Calculations with PBE+D3(BJ) in VASP were carried out for 9 crystals of three elements. The table gives the resulting formation energy and mean nearest-neighbour distance. The mean atomic mass requires no calculation of the crystal, as it is fixed by the chemical formula.

| crystal | formation energy (eV/atom) | mean atomic mass (u) | mean nearest-neighbour distance (Å) |
|---|---|---|---|
| CdSnO2 (Amm2) | −1.1381 | 65.8 | 2.18 |
| InCuBr4 (P3m1) | −0.6106 | 83.0 | 2.74 |
| ZrTeSe (P6_3mc) | −0.9878 | 99.3 | 2.76 |
| GaIn3Se4 (Cm) | −0.4830 | 91.3 | 2.59 |
| HfSn2S6 (P-3m1) | −0.9174 | 67.6 | 2.57 |
| IrRuBr6 (P-31m) | −0.4507 | 96.6 | 2.50 |
| ZrHf3S8 (P2/m) | −1.6876 | 73.6 | 2.54 |
| NaHS (P4/nmm) | −0.7536 | 18.7 | 1.83 |
| WSnS4 (P2_1/m) | −0.5449 | 71.8 | 2.48 |

Of the crystals in the table, ZrTeSe has the largest mean nearest-neighbour distance at 2.76 Å, and NaHS the smallest at 1.83 Å. There is a general tendency for the mean nearest-neighbour distance to be larger in crystals with a higher mean atomic mass. One departure from the trend concerns IrRuBr6 and InCuBr4. With a mean atomic mass of 96.6 u, IrRuBr6 lies above InCuBr4 at 83.0 u, but its mean nearest-neighbour distance, 2.50 Å, is smaller than that of InCuBr4, 2.74 Å.